### Young's modulus and Debye temperature of crystals of space group Pm that contain oxygen

This report covers 7 crystals of space group Pm that contain oxygen. Their Young's modulus and Debye temperature were obtained from MACE-MPA-0+D3(BJ) calculations carried out with MACE 0.3.16.

```
crystal         Young's modulus (GPa)  elastic Debye temperature (K)
Cs3RbAs4O8                         22                          165.4
LiScNbAlO6                        127                          532.5
Mg2Zn4GaIn3O12                    100                          371.4
ZnCdBi4O12                        102                          306.6
Mg2Zn3Cd3O8                        79                          324.6
SiGe2SnO8                         329                          726.5
Ta3SbO10                          207                          464.1
```

In the Debye temperature column the two ends are SiGe2SnO8 and Cs3RbAs4O8: SiGe2SnO8 has the highest Debye temperature with 726.5 K, and Cs3RbAs4O8 the lowest Debye temperature with 165.4 K. Most crystals with a higher Young's modulus also show a higher Debye temperature, but this holds as a tendency rather than a rule. The tendency does not hold for ZnCdBi4O12 and Mg2Zn4GaIn3O12. The Young's modulus of ZnCdBi4O12 is higher, 102 GPa compared with 100 GPa, but its Debye temperature, 306.6 K, is lower than that of Mg2Zn4GaIn3O12, 371.4 K.